The table lists the maximum atomic spin moment and mean nearest-neighbour distance of 13 crystals that contain silicon, calculated with PBEsol in VASP 6.6.1.

```
crystal,structure,max. spin moment of an atom (μB),mean nearest-neighbour distance (Å)
Cu3Si4O12,Im-3,0.19,1.8086
TaIr2MoSi2,Pmc2_1,0.34,2.4373
Co3NiSi2,Pm,0.39,2.2859
CeAlSi,I4_1md,0.69,2.6606
VPtSi,half-Heusler,1.00,2.4942
MnW2Si,Heusler,1.79,2.6057
Fe3PtSiS2,R-3m,1.79,2.2993
Fe6SiGeB,P-6,2.20,2.2408
Fe13Si3,Pm-3m,2.40,2.3989
CdFe2Co4Si,R-3m,2.73,2.3575
Li2FeSiO4,I-42m,3.45,1.7693
EuIn2SiGe,I4mm,6.56,2.7502
GdPt2Si2,I4/mmm,6.79,2.5398
```

The maximum atomic spin moment does not follow the mean nearest-neighbour distance in any clear way here. Of all entries, GdPt2Si2 reaches the largest maximum atomic spin moment (6.79 μB) and Cu3Si4O12 the smallest (0.19 μB).